For 8 crystals of space group Pmmm that contain copper, we calculated the lattice parameter a, shear modulus and transverse speed of sound with PBEsol, using the unnamed code, and collect the results here.

| crystal | a (Å) | shear modulus (GPa) | transverse speed of sound (km/s) |
|---|---|---|---|
| CoCuAuSn | 3.6040 | 51 | 2.02 |
| Cu2AuPd6Sn3 | 3.8539 | 49 | 2.05 |
| NiCu2Pd3Sn2 | 3.9256 | 48 | 2.13 |
| Ni5Cu4Pd3Sn4 | 3.7643 | 51 | 2.25 |
| Ni7Cu4PdSn4 | 3.6756 | 56 | 2.38 |
| Zn2NiCu | 2.6379 | 52 | 2.43 |
| Ni2CuSn | 3.6865 | 61 | 2.51 |
| Al4CoNi2Cu | 2.8503 | 75 | 3.50 |

As the shear modulus rises, the lattice parameter a mostly drops, though not in every case. Compare Ni2CuSn and CoCuAuSn: Ni2CuSn has the higher shear modulus, 61 GPa against 51 GPa, yet its lattice parameter a of 3.6865 Å is larger than the 3.6040 Å found for CoCuAuSn. The largest lattice parameter a in the table belongs to NiCu2Pd3Sn2 (3.9256 Å), the smallest to Zn2NiCu (2.6379 Å). For Ni5Cu4Pd3Sn4 and Zn2NiCu, the shear modulus barely differs (51 GPa, 52 GPa), while the lattice parameter a does (3.7643 Å, 2.6379 Å).